In the table I have put together the shear modulus and elastic constant C13 of 11 crystals that contain selenium. I calculated every value myself in CP2K at the LDA level.

```
crystal	shear modulus (GPa)	C13 (GPa)
Sc2TeSe2 (R3m)	23.8	14
TiSnSeS3 (P3m1)	27.7	17
TiSe2 (CdI2 type)	31.1	19
SnSe2 (P6_3mc)	22.1	21
Cd2Sn2TeSe3 (P4/mmm)	30.5	25
Ge4TeSe3 (R3m)	33.1	31
BiSbTe2Se (R3m)	27.4	32
ZnSe (wurtzite)	30.6	42
Hg5TeSe4 (I-4m2)	14.3	49
Cd3SeS2 (I-4m2)	17.6	55
NiSe (rock salt)	41.5	131
```

For these crystals, knowing the shear modulus does not tell me much about the elastic constant C13. I found the highest elastic constant C13 for NiSe, at 131 GPa, while the lowest belongs to Sc2TeSe2, at 14 GPa.